**Crystals of space group P-6m2: Fermi velocity and lattice parameter a**

The table lists the Fermi velocity and lattice parameter a of 8 crystals of space group P-6m2, all calculated with rVV10 in the unnamed code.

| crystal | mean Fermi velocity (×10⁵ m/s) | a (Å) |
|---|---|---|
| CrBN2 | 1.6 | 2.89 |
| ScBN2 | 1.8 | 3.19 |
| In2PN | 2.2 | 4.07 |
| VBN2 | 2.8 | 2.97 |
| InBP2 | 2.9 | 3.92 |
| AlBSb2 | 3.4 | 4.21 |
| CoBN2 | 5.6 | 2.83 |
| RuBN2 | 5.6 | 3.04 |

Knowing the lattice parameter a of one of these crystals tells us little about its Fermi velocity.